This table gives calculated values of formation energy and maximum atomic spin moment for 17 crystals of space group P3m1. The calculations were done with PBE in VASP. Bear in mind that the mean atomic mass needs no calculation of this kind, since it comes straight from the formula.

```
crystal      formation energy (eV/atom)  mean atomic mass (u)  max. spin moment of an atom (μB)
Co6Ni5Cu                          0.003                 59.22                              1.66
VSi5C6                           -0.154                 21.95                              0.68
NiCuPt                           -0.029                105.77                              0.55
CoNiPt                           -0.002                104.24                              1.86
Ti4W3MoC4N4                      -0.677                 58.94                              0.59
V3Ge2Sn2C3                        0.678                 57.15                              1.59
Fe6Si3Ge2Sn                      -0.197                 56.94                              1.25
VSi3C4                           -0.099                 22.91                              0.50
TiPd6Si3Ge3                      -0.338                 76.04                              0.63
Ti2TaCo8Mo                       -0.196                 70.34                              1.01
MgCd2CoO4                        -1.276                 46.51                              2.56
Al7Co4Ag3                        -0.065                 53.44                              1.21
Al7Co4Rh3                        -0.203                 52.38                              1.30
Ta3AlFe8                         -0.235                 84.72                              1.64
ZrNb2Mn8Al                       -0.225                 61.96                              1.20
Ti2TaCo8W                        -0.195                 77.67                              0.88
LaTiFe2O6                        -1.997                 39.45                              3.79
```

There is no clear link between the maximum atomic spin moment and the formation energy among these crystals. The mean maximum atomic spin moment is 2.23 μB for the 3 crystals that contain iron, and 1.16 μB for those that do not.